Calculations with r2SCAN, run in the unnamed plane-wave code, provide the maximum gap near the Fermi level, change in volume per atom and distance to the site's neighbours of the 10 indium-doped crystals that contain sulfur in the table below.

```
crystal,crystal structure,defect,max. gap near the Fermi level (eV),change in volume (%),mean distance to neighbours (Å)
Cu2SiS3,Cc,"In-doped, cell of 36 atoms",1.5,2.44,2.46
CdS,wurtzite,"In-doped, cell of 36 atoms",1.5,1.01,2.54
ZnHgS2,P6_3mc,"In-doped, cell of 32 atoms",0.6,1.03,2.50
ZnAg2SiS4,Pc,"In-doped, cell of 32 atoms",1.2,2.26,2.64
AlCuHg2S4,I-4,"In-doped, cell of 40 atoms",0.5,0.82,2.54
AlAg2BS4,I-4,"In-doped, cell of 40 atoms",2.3,4.06,2.44
SiS2,I-42d,"In-doped, cell of 48 atoms",3.4,1.42,2.45
ZnCd3SeS3,Ima2,"In-doped, cell of 32 atoms",1.2,2.66,2.59
GeS2,Fdd2,"In-doped, cell of 36 atoms",2.7,-3.93,2.47
Y2CdS4,spinel,"In-doped, cell of 28 atoms",1.2,0.26,2.58
```

The smallest change in volume per atom belongs to In-doped GeS2 (-3.93 %), the largest change in volume per atom to In-doped AlAg2BS4 (4.06 %). Across the table, the distance to the site's neighbours and the change in volume per atom vary without any evident connection.